The table below gives calculated minimum direct gaps for 7 crystals that contain sulfur, obtained with HSE12 as implemented in VASP. Geometry relaxation was done separately with HSE06, and the resulting structures were used as they stood. Mean atomic masses are included for reference and are derived from the formulae, not from the calculations.

| crystal | mean atomic mass (u) | minimum direct gap (eV) |
|---|---|---|
| AgPbAsS3 (P2_1/c) | 81.03 | 2.318 |
| Ge2Bi2S5 (Cm) | 80.39 | 1.211 |
| Cu2GePbSe2S2 (C2) | 78.62 | 2.581 |
| CdCu2GeSe2S2 (C2) | 66.77 | 1.652 |
| ZnCu2GeSe2S2 (C2) | 60.90 | 1.692 |
| CaCu2GeSe2S2 (C2) | 57.73 | 2.640 |
| MgCu2GeSe2S2 (C2) | 55.76 | 2.079 |

The mean atomic mass of a crystal here gives little indication of its minimum direct gap. For AgPbAsS3 and Ge2Bi2S5, the mean atomic mass is much the same, 81.03 u as against 80.39 u. The minimum direct gap is not: 2.318 eV for AgPbAsS3 and 1.211 eV for Ge2Bi2S5. Of the crystals listed, Ge2Bi2S5 has the smallest minimum direct gap (1.211 eV) and CaCu2GeSe2S2 the largest (2.640 eV).

These calculations do not show whether all of these crystals can be made, and some of them exist only on paper.